Films that contain tin compared by ionisation energy, electron affinity and minimum direct gap

Here are 13 films that contain tin with their ionisation energy, electron affinity and minimum direct gap. The values come from LDA calculations run in SIESTA 5.4.2. For the geometries, I used structures that had already been relaxed with PBE, a different method.

| crystal | crystal structure | film | ionisation energy (eV) | electron affinity (eV) | minimum direct gap (eV) |
|---|---|---|---|---|---|
| SnO2(100) | P4_2/nmc | 7.2 Å | 7.1 | 6.799 | 0.406 |
| GeSn(010) | P2_1/m | 8.8 Å, H-capped | 4.5 | 4.048 | 0.500 |
| SnS2(001) | Fd-3m | 7.9 Å | 6.1 | 5.343 | 0.787 |
| Si3Sn(11-20) | R3m | 12.2 Å, H-capped | 4.6 | 3.788 | 0.833 |
| SnPbSeS(11-20) | R3m | 8.5 Å | 4.7 | 3.676 | 1.123 |
| CaSnO3(001) | Pnma | 8.4 Å | 6.1 | 5.016 | 1.140 |
| MgSnAs2(110) | I-42d | 4.3 Å | 5.6 | 4.360 | 1.214 |
| Si2Ge3Sn(11-20) | P3m1 | 6.2 Å, H-capped | 4.8 | 3.459 | 1.511 |
| SnSiO4(100) | P-42_1m | 9.1 Å | 7.6 | 5.933 | 1.618 |
| SiGeSn2(11-20) | P3m1 | 6.4 Å, H-capped | 5.0 | 3.502 | 1.673 |
| Si5Sn(11-20) | P3m1 | 4.0 Å, H-capped | 5.2 | 3.167 | 2.003 |
| Ge3Sn(100) | Pmn2_1 | 4.2 Å, H-capped | 5.5 | 2.961 | 2.765 |
| Rb2SnF6(10-10) | P-3m1 | 5.4 Å | 7.2 | 2.112 | 5.149 |

Crystals with a larger electron affinity mostly have a smaller minimum direct gap, though not in every case. SnSiO4(100) doesn't fit that tendency. Its electron affinity is larger than that of Si3Sn(11-20) (5.933 eV against 3.788 eV), yet its minimum direct gap is larger (1.618 eV against 0.833 eV). Rb2SnF6(10-10) has the largest minimum direct gap in the table (5.149 eV), and SnO2(100) has the smallest minimum direct gap (0.406 eV).